Product of resistivity and mean free path and basal-plane phonon-limited resistivity at 300 K of crystals that contain rhodium

The product of resistivity and mean free path and basal-plane phonon-limited resistivity at 300 K of 13 crystals that contain rhodium were calculated with PBEsol, using the unnamed plane-wave code, and are given in the table. Mean atomic mass is taken from the formula alone.

\begin{tabular}{lrrrr}
\hline
crystal & structure & mean atomic mass (u) & resistivity × mean free path (×10⁻¹⁶ Ω m²) & basal-plane phonon-limited resistivity at 300 K (μΩ cm) \\
\hline
Al3NiRhIr & P4mm & 72.46 & 12.55 & 10.6 \\
In3Rh2 & P-3m1 & 110.06 & 10.01 & 13.6 \\
In2Rh & I4/mcm & 110.85 & 9.39 & 10.8 \\
TaAlCoRh & P4mm & 92.44 & 9.04 & 21.2 \\
Al2RhIr & P3m1 & 87.27 & 8.07 & 11.6 \\
CuRh & P3m1 & 83.23 & 7.09 & 10.9 \\
CuRh2 & I4/mmm & 89.79 & 5.13 & 12.8 \\
PtRhRu2 & P4mm & 125.03 & 4.56 & 8.7 \\
PtRhRu2 & I4/mmm & 125.03 & 3.85 & 8.0 \\
PtRh & I4\_1/amd & 149.00 & 3.84 & 7.0 \\
Pt3Rh & P4/mmm & 172.04 & 3.76 & 9.4 \\
RhIr & R-3m & 147.56 & 3.60 & 5.1 \\
PtRh & P4/mmm & 149.00 & 3.22 & 6.3 \\
\hline
\end{tabular}

Product of resistivity and mean free path tends to be smaller where mean atomic mass is higher. In3Rh2 and CuRh go against this: In3Rh2 has the higher mean atomic mass (110.06 u against 83.23 u) but the larger product of resistivity and mean free path (10.01 ×10⁻¹⁶ Ω m² against 7.09 ×10⁻¹⁶ Ω m²). Product of resistivity and mean free path spans from 3.22 ×10⁻¹⁶ Ω m² for PtRh (P4/mmm) to 12.55 ×10⁻¹⁶ Ω m² for Al3NiRhIr. For the 3 crystals that contain aluminium, mean product of resistivity and mean free path is 9.89 ×10⁻¹⁶ Ω m². For all others it is 5.45 ×10⁻¹⁶ Ω m².